**Films that contain titanium and their density of states near the Fermi level, mean nearest-neighbour distance and surface energy**

The density of states near the Fermi level, mean nearest-neighbour distance and surface energy of 10 films that contain titanium were computed with PBEsol in SIESTA 5.4.2. The table collects the results.

```
crystal        crystal structure   film  DOS within 0.2 eV of the Fermi level (states/eV per atom)  mean nearest-neighbour distance (Å)  surface energy (J/m²)
TiNbO4(100)                 Cmmm  9.9 Å                                                       0.43                               1.9224                    1.0
LiTiO2(110)               P4/mmm  4.2 Å                                                       0.34                               1.9753                    0.9
TiWN2(10-10)               P-3m1  9.9 Å                                                       0.36                               2.0419                    1.7
TiNiSi2(100)              Pmn2_1  3.8 Å                                                       0.58                               2.3624                    1.8
TiSi(010)                   Pnma  5.5 Å                                                       0.61                               2.4421                    2.2
TiPtSi2(100)              Pmn2_1  4.0 Å                                                       0.55                               2.4553                    1.5
TiVSi4(010)                 Amm2  3.5 Å                                                       1.16                               2.4808                    2.4
TiCu(101)                 P4/nmm  8.3 Å                                                       1.00                               2.5366                    2.7
ZrTiSiGe(100)             P2_1/m  9.7 Å                                                       0.83                               2.5691                    2.2
Ti2ZnSi(110)                Pmmm  9.0 Å                                                       0.98                               2.6229                    2.0
```

There is a tendency for the surface energy to increase with the density of states near the Fermi level. For Ti2ZnSi(110) and TiSi(010) the order is not as expected. Ti2ZnSi(110) has a higher density of states near the Fermi level (0.98 states/eV per atom against 0.61 states/eV per atom) and a lower surface energy (2.0 J/m² against 2.2 J/m²). Averaged over the 6 crystals that contain silicon, the density of states near the Fermi level is 0.78 states/eV per atom. The other crystals average 0.53 states/eV per atom. The density of states near the Fermi level ranges from 0.34 states/eV per atom for LiTiO2(110) to 1.16 states/eV per atom for TiVSi4(010).